Here are 11 crystals that contain tellurium. The columns show band gaps. These are calculated values. The method is revPBE+D3, and the program is GPAW 26.7.0. The geometries were not relaxed in this step. They had been relaxed with PBEsol before. The mean atomic mass is known from the formula alone. The calculations do not produce it.

```
crystal             mean atomic mass (u)  band gap (eV)
K3NaTeSO8 (P3m1)                   30.57          2.700
K3NaTe2O8 (P-3m1)                  37.39          2.670
MgTe (P6_3mc)                      75.95          2.642
ZnTe (P6_3mc)                      96.49          1.454
CdTe (zinc blende)                120.00          0.891
CdTe (P6_3mc)                     120.00          0.882
GaInTe2 (R-3m)                    109.94          0.000
Ag2Te (P2_1/c)                    114.45          0.000
HgTe (P6_3mc)                     164.09          0.000
GaAgTe2 (R-3m)                    108.20          0.000
GaHgTe2 (R-3m)                    131.38          0.000
```

Compare the band gap with the mean atomic mass. Crystals with a larger band gap mostly have a lower mean atomic mass. This is a tendency, not a rule. Not every pair fits. CdTe (zinc blende) has the larger band gap, 0.891 eV compared with 0.000 eV for GaAgTe2. Its mean atomic mass, 120.00 u, is higher than the 108.20 u of GaAgTe2.